For 6 carbon-doped crystals that contain selenium, the distance to the site's neighbours and change in volume per atom were calculated with r2SCAN using the unnamed code and are given below.

| crystal | crystal structure | defect | mean distance to neighbours (Å) | change in volume (%) |
|---|---|---|---|---|
| Bi2SeO2 | I4/mmm | C-doped, cell of 25 atoms | 3.6499 | 4.881 |
| HfSiSe | P4/nmm | C-doped, −1% biaxial strain in the (001) plane, cell of 48 atoms | 2.3322 | -1.745 |
| GaCuSe2 | I-42d | C-doped, cell of 32 atoms | 2.1795 | -2.530 |
| CdSe | wurtzite | C-doped, cell of 36 atoms | 2.3053 | -2.581 |
| ZnSe | wurtzite | C-doped, cell of 36 atoms | 2.0075 | -3.152 |
| Cu2ZnSnSe4 | I-42m | C-doped, cell of 32 atoms | 1.9797 | -3.370 |

Crystals with a larger change in volume per atom mostly have a larger distance to the site's neighbours as well. C-doped GaCuSe2 and C-doped CdSe run against this tendency. The change in volume per atom is -2.530 % for C-doped GaCuSe2 and -2.581 % for C-doped CdSe, but the distance to the site's neighbours of C-doped GaCuSe2, 2.1795 Å, is smaller than that of C-doped CdSe, 2.3053 Å. The distance to the site's neighbours ranges from 1.9797 Å for C-doped Cu2ZnSnSe4 to 3.6499 Å for C-doped Bi2SeO2.